### Mean nearest-neighbour distance, effective electron mass and band gap for a set of crystals of four elements

Listed here are 10 crystals of four elements together with their mean nearest-neighbour distance, effective electron mass and band gap. The calculations used PBEsol as implemented in VASP. The column of mean atomic mass is taken from the formulas alone.

| crystal | structure | mean atomic mass (u) | mean nearest-neighbour distance (Å) | electron mass (mₑ) | band gap (eV) |
|---|---|---|---|---|---|
| HfSiGe2O8 | P3m1 | 40.0 | 1.696 | 0.533 | 3.27 |
| Sr4ZrTi3O12 | Pmmm | 38.9 | 2.103 | 0.603 | 2.02 |
| Rb2NaSbCl6 | Fm-3m | 52.8 | 2.856 | 0.543 | 2.97 |
| HfTiRu2O8 | P4mm | 46.4 | 2.087 | 1.920 | 0.73 |
| In2Au2S3O3 | C2 | 76.8 | 2.085 | 0.571 | 0.39 |
| Y3AlGa4N8 | C222 | 42.8 | 2.051 | 0.237 | 1.77 |
| La2AlBiO6 | I4/m | 61.0 | 2.049 | 0.912 | 1.72 |
| TaIn2SbO8 | Cm | 55.0 | 1.993 | 0.282 | 1.44 |
| Ag2SnBr4Cl2 | I4/mmm | 80.6 | 2.695 | 0.263 | 0.89 |
| LaV2InO8 | I-4m2 | 40.3 | 1.814 | 1.580 | 2.33 |

HfSiGe2O8 and In2Au2S3O3 mark the two ends of the range in band gap, with 3.27 eV and 0.39 eV. As a rule, the entries with a higher mean atomic mass are those with a smaller band gap. Compare La2AlBiO6 with HfTiRu2O8. La2AlBiO6 has the higher mean atomic mass, 61.0 u against 46.4 u, and still its band gap of 1.72 eV is larger than the 0.73 eV of HfTiRu2O8.